### Calculated mean nearest-neighbour distance, effective electron mass and minimum direct gap for crystals that contain tellurium

For 7 crystals that contain tellurium I give here the mean nearest-neighbour distance, effective electron mass and minimum direct gap. The values come from my own calculations with r2SCAN, run in VASP 6.6.1.

```
crystal      structure  mean nearest-neighbour distance (Å)  electron mass (mₑ)  minimum direct gap (eV)
Zn5Te2Se2S        Imm2                                 2.48                 0.1                      1.6
MgHg2Te3         I-4m2                                 2.82                 0.1                      0.5
Al2TeSe2            P1                                 2.41                 0.4                      2.6
Li2AlInTe4         I-4                                 2.69                 0.5                      2.3
Zn3Be2TeS4         R3m                                 2.27                 0.2                      1.9
Li2HfTeO6           R3                                 1.94                 0.8                      4.3
Ge4SnTe2Se3       I4mm                                 2.68                 0.2                      0.5
```

On the whole, the effective electron mass is larger where the minimum direct gap is larger. Compare Zn5Te2Se2S and Ge4SnTe2Se3. Although the minimum direct gap of Zn5Te2Se2S (1.6 eV) is larger than that of Ge4SnTe2Se3 (0.5 eV), the effective electron mass of Zn5Te2Se2S (0.1 mₑ) is smaller than that of Ge4SnTe2Se3 (0.2 mₑ).

Not all of these crystals need be possible to make, and calculations of this kind cannot settle the question. Some exist only on paper.